Crystals of space group C2/m that contain iron, calculated density and volume per atom

For 9 crystals of space group C2/m that contain iron, density and volume per atom were calculated with PBE, using VASP 6.6.1. Mean atomic mass is fixed by the formula, so it is not a result of these calculations.

| crystal | mean atomic mass (u) | density (g/cm³) | volume per atom (Å³) |
|---|---|---|---|
| FeNi2B3 | 34 | 7.11 | 8.01 |
| FeCo2Te4 | 98 | 8.18 | 19.84 |
| MnFe2CoNi8 | 58 | 8.61 | 11.18 |
| Fe3NiAg2Pt6 | 134 | 15.01 | 14.87 |
| FeCo2Se4 | 70 | 6.98 | 16.64 |
| Be5Al4Fe2 | 24 | 3.53 | 11.32 |
| FeH4Cl2O2 | 18 | 2.29 | 13.11 |
| FeCo2S4 | 43 | 5.11 | 14.01 |
| ScFeAu2O4 | 70 | 8.62 | 13.46 |

Crystals with a higher density mostly have a higher mean atomic mass as well. MnFe2CoNi8 does not fit this trend. Its density is higher than that of FeCo2Se4 (8.61 g/cm³ against 6.98 g/cm³), yet its mean atomic mass is lower (58 u against 70 u).

More room per atom explains why FeCo2Se4 is less dense than MnFe2CoNi8 even with heavier atoms: the volume per atom is 16.64 Å³ for FeCo2Se4 and 11.18 Å³ for MnFe2CoNi8. The 3 crystals that contain nickel have a mean density of 10.24 g/cm³, the others one of 5.79 g/cm³. Fe3NiAg2Pt6 has the highest density in the table, 15.01 g/cm³, and FeH4Cl2O2 the lowest, 2.29 g/cm³. Replacing one element by the next in its group raises the density at each step: FeCo2S4 5.11 g/cm³, FeCo2Se4 6.98 g/cm³, FeCo2Te4 8.18 g/cm³.